Computed values of net spin moments per atom for crystals of space group C2/m

The net spin moments per atom of 13 crystals of space group C2/m were calculated with revPBE by means of FLEUR. The values are reported in the table below. Prior to these calculations, the structures had been relaxed with PBEsol. The mean atomic mass is included for comparison. It is obtained from the formula rather than from the calculations.

| crystal | mean atomic mass (u) | net moment per atom (μB) |
|---|---|---|
| FeCo3Ni3Pt | 75.48 | 1.3 |
| Mn2CuIr | 91.41 | 0.0 |
| Mn2PdIr | 102.13 | 0.0 |
| NbMnSi2Pb2 | 103.07 | 0.5 |
| La2MnAlO6 | 45.57 | 0.4 |
| NaVO2 | 26.48 | 0.0 |
| TaMnSi2Pb2 | 117.74 | 0.6 |
| Mn2PtIr | 124.29 | 0.8 |
| Mn3CoNi2Pt2 | 91.41 | 1.7 |
| MnCo3Ni2Pt2 | 92.41 | 1.3 |
| Fe2Ni5 | 57.88 | 1.2 |
| CoAgAu2 | 140.19 | 0.4 |
| La2AlFeO6 | 45.66 | 0.5 |

The values of the mean atomic mass are scattered without apparent order when they are set against the net spin moment per atom. The mean net spin moment per atom is 1.4 μB among the 4 crystals that contain nickel and 0.4 μB among the remaining ones.